### Crystals of space group C2/m that contain bromine compared by formation energy and band gap

Here are 8 crystals of space group C2/m that contain bromine with their formation energy and band gap. The values come from PBE+D3(BJ) calculations run in VASP. The mean atomic mass isn't a calculated result. It follows directly from the formula.

```
crystal       formation energy (eV/atom)  mean atomic mass (u)  band gap (eV)
MgZnBr4                           −1.370                  68.2          3.334
CuAsBr4                           −0.492                  76.3          0.235
LiBiBr4                           −1.221                  89.3          2.417
NbBiBr8                           −0.960                  94.1          0.403
Sc2Bi2As3Br3                      −0.897                  97.2          0.000
CdHgBr4                           −0.846                 105.4          1.780
Sb7Br3                            −0.062                 109.2          0.000
Bi4AsTe4Br                        −0.235                 150.1          0.000
```

Crystals with a larger band gap mostly have a lower formation energy, though not in every case. It doesn't hold for CuAsBr4 and Sc2Bi2As3Br3. With 0.235 eV against 0.000 eV, CuAsBr4 has the larger band gap of the two, yet its formation energy (−0.492 eV/atom) is higher than that of Sc2Bi2As3Br3 (−0.897 eV/atom).